# Record of band gap and mean nearest-neighbour distance for sheets that contain molybdenum

Calculated values of band gap and mean nearest-neighbour distance for 9 sheets that contain molybdenum are given below. All runs used LDA in Quantum ESPRESSO.

| crystal | form | band gap (eV) | mean nearest-neighbour distance (Å) |
|---|---|---|---|
| Mo2SeS3 | single layer | 1.77 | 2.3958 |
| NbWMoS6 | single layer | 0.00 | 2.3864 |
| MoTe2 | parallel, Te over a hollow | 0.87 | 2.7000 |
| MoTeSe | parallel, Se over Te | 0.75 | 2.5738 |
| CrRe2MoO12 | single layer | 0.00 | 1.7523 |
| TaMoTeSe3 | single layer | 0.00 | 2.5560 |
| ReMoO6 | single layer | 0.00 | 1.7878 |
| VWMoS6 | single layer | 0.00 | 2.3460 |
| TaWMoS6 | single layer | 0.00 | 2.3872 |

MoTe2 came out with the largest mean nearest-neighbour distance (2.7000 Å), while CrRe2MoO12 had the smallest mean nearest-neighbour distance (1.7523 Å). A larger mean nearest-neighbour distance tended to go with a larger band gap in this table.

MoTeSe and Mo2SeS3 were one exception. Although MoTeSe had the larger mean nearest-neighbour distance (2.5738 Å, against 2.3958 Å for Mo2SeS3), its band gap of 0.75 eV was smaller than the 1.77 eV of Mo2SeS3. The mean nearest-neighbour distance of Mo2SeS3 (2.3958 Å) was close to that of TaWMoS6 (2.3872 Å). Their band gap still differed clearly, at 1.77 eV against 0.00 eV.